Please find below the mean nearest-neighbour distance, formation energy and net spin moment per atom of 14 crystals that contain cobalt, which I calculated with HSE06 in the unnamed plane-wave code.

| crystal | mean nearest-neighbour distance (Å) | formation energy (eV/atom) | net moment per atom (μB) |
|---|---|---|---|
| Fe7Co (Fm-3m) | 2.6147 | 0.041 | 2.924 |
| Fe2CoGe (F-43m) | 2.5056 | -0.084 | 1.792 |
| Co3Pt (Cu3Au type) | 2.6206 | -0.255 | 1.618 |
| MnCoRhGe (F-43m) | 2.5743 | -0.571 | 1.325 |
| MnCoIrGe (F-43m) | 2.5819 | -0.473 | 1.291 |
| FeCoRuGe (F-43m) | 2.5407 | -0.410 | 1.250 |
| MnCoF6 (R-3) | 1.8329 | -2.500 | 0.750 |
| BaCoF6 (R-3m) | 1.9616 | -2.691 | 0.625 |
| ZrCoO3 (R-3) | 2.0389 | -2.688 | 0.600 |
| InCoAgSe3 (Cm) | 2.4983 | -0.612 | 0.500 |
| CoSi (CsCl type) | 2.3889 | -0.334 | 0.480 |
| CoPtF6 (R-3) | 1.9468 | -1.901 | 0.375 |
| CoPtBr6 (R-3) | 2.5045 | -0.544 | 0.375 |
| CoPtCl6 (R-3) | 2.3485 | -0.727 | 0.375 |

Averaged over the 3 crystals that contain iron, the net spin moment per atom is 1.989 μB. For the remaining crystals it is 0.756 μB. There is a general tendency for the mean nearest-neighbour distance to be larger where the net spin moment per atom is larger. This does not hold for MnCoF6 and CoPtBr6. The net spin moment per atom of MnCoF6 is larger, at 0.750 μB against 0.375 μB, but its mean nearest-neighbour distance is smaller, at 1.8329 Å against 2.5045 Å. The tendency does not hold for Fe2CoGe and MnCoIrGe either. Of these two, Fe2CoGe has the larger net spin moment per atom (1.792 μB versus 1.291 μB), and yet its mean nearest-neighbour distance of 2.5056 Å is smaller than that of MnCoIrGe, which is 2.5819 Å.

Whether each of these crystals can be made is not something these calculations reveal, and a number of them exist only on paper.